# Calculated band gap and volume per atom for crystals with the zinc-blende structure

The rows hold 10 crystals with the zinc-blende structure. Their band gap and volume per atom are calculated values, obtained with MS2 in VASP 6.6.1. Mean atomic mass comes from the formula alone, not from the calculations.

```
crystal	mean atomic mass (u)	band gap (eV)	volume per atom (Å³)
SiPb	117.6	0.000	30.2
GaSb	95.7	0.372	28.5
HfC	95.3	0.379	15.6
SiSn	73.4	0.913	27.0
CdS	72.2	1.437	25.4
NbC	52.5	0.000	14.0
ZrC	51.6	0.614	16.3
BeS	20.5	3.628	14.2
AlN	20.5	3.658	10.4
SiC	20.0	1.668	10.3
```

Sort the rows by volume per atom, and the mean atomic mass mostly rises along with it. One exception is CdS. Its volume per atom is larger than that of HfC, 25.4 Å³ against 15.6 Å³. Yet its mean atomic mass is lower, 72.2 u against 95.3 u. No crystal in the table exceeds SiPb in volume per atom, at 30.2 Å³. None falls below SiC, at 10.3 Å³.